# Density, mean nearest-neighbour distance, effective hole mass and Young's modulus of crystals of four elements

VASP 6.6.1 was used to calculate density, mean nearest-neighbour distance, effective hole mass and Young's modulus at the r2SCAN level for 8 crystals of four elements, and the table reports the values obtained.

| crystal | density (g/cm³) | mean nearest-neighbour distance (Å) | hole mass (mₑ) | Young's modulus (GPa) |
|---|---|---|---|---|
| K2GeSnSb2 (P3m1) | 4.11 | 3.0637 | 0.3 | 41 |
| Sr6BiAsN2 (Fm-3m) | 5.05 | 2.7965 | 0.2 | 97 |
| Al2GaIn3Sb6 (P31m) | 5.16 | 2.7126 | 0.1 | 68 |
| LuBi2ClO4 (P4/mmm) | 8.72 | 2.3834 | 0.9 | 112 |
| Mg2SiGeP4 (I-4) | 2.65 | 2.3317 | 0.4 | 95 |
| YSc2InN4 (P2/m) | 5.77 | 2.2927 | 0.4 | 315 |
| ScAlGaN3 (P3m1) | 5.23 | 2.1089 | 0.7 | 370 |
| TaPbAsO6 (P312) | 7.58 | 1.9420 | 0.6 | 131 |

Of all entries, ScAlGaN3 has the highest Young's modulus, 370 GPa, and K2GeSnSb2 the lowest, 41 GPa. On the whole, Young's modulus decreases as mean nearest-neighbour distance increases. Entries with a larger mean nearest-neighbour distance mostly show a lower Young's modulus. The tendency does not hold for Sr6BiAsN2 compared with Al2GaIn3Sb6. Although the mean nearest-neighbour distance of Sr6BiAsN2 is larger (2.7965 Å against 2.7126 Å), its Young's modulus, 97 GPa, is higher than the 68 GPa of Al2GaIn3Sb6. Of the crystals in the table, 3 contain nitrogen. Their mean Young's modulus is 261 GPa, compared with 89 GPa for the others.